# Volume per atom, minimum optical phonon frequency and maximum zone-centre phonon frequency without LO shift of crystals that contain indium, calculated values

Here are the volume per atom, minimum optical phonon frequency and maximum zone-centre phonon frequency without LO shift of 12 crystals that contain indium. None of these values is taken from experiment: each comes from my own r2SCAN calculation in VASP.

```
crystal    structure  volume per atom (Å³)  min. optical phonon at Γ (cm⁻¹)  max. phonon at Γ, no LO shift (cm⁻¹)
InAgS2         I-42d                24.588                             30.9                                   323
In4BiSb3        I4mm                30.463                             32.8                                   157
Al2InBi3        P3m1                34.553                             27.9                                   291
AlInBi2        P-4m2                35.230                             34.9                                   273
In3Sb2As        Imm2                32.881                             43.2                                   209
ScInN2      I4_1/amd                12.105                            146.1                                   522
AlInAu6       P4/mmm                17.640                             35.5                                   186
YAlIn2N4        Cmmm                12.028                             66.8                                   618
Ga2InSbP2      I-4m2                24.774                             62.8                                   338
InCdSbS          R3m                30.491                             37.0                                   268
AlInAsN         Pmm2                18.235                            115.1                                   595
Sc2AlInN4       C2/m                10.997                            154.1                                   669
```

The volume per atom and the minimum optical phonon frequency tend to move in opposite directions: where the volume per atom is larger, the minimum optical phonon frequency is mostly lower. One counterexample is In3Sb2As compared with InAgS2. Its volume per atom is larger (32.881 Å³ versus 24.588 Å³), while its minimum optical phonon frequency is higher (43.2 cm⁻¹ versus 30.9 cm⁻¹).

The same happens for Ga2InSbP2 and AlInAu6. Of the two, Ga2InSbP2 has the larger volume per atom (24.774 Å³, compared with 17.640 Å³ for AlInAu6), and still its minimum optical phonon frequency, 62.8 cm⁻¹, is higher than the 35.5 cm⁻¹ I get for AlInAu6. The volume per atom is nearly the same for ScInN2 and YAlIn2N4 (12.105 Å³ and 12.028 Å³), yet their minimum optical phonon frequencies differ clearly: 146.1 cm⁻¹ and 66.8 cm⁻¹. In this table AlInBi2 has the largest volume per atom, 35.230 Å³, and Sc2AlInN4 the smallest, 10.997 Å³. The 4 crystals that contain nitrogen have a mean volume per atom of 13.341 Å³. For the others the mean is 28.828 Å³.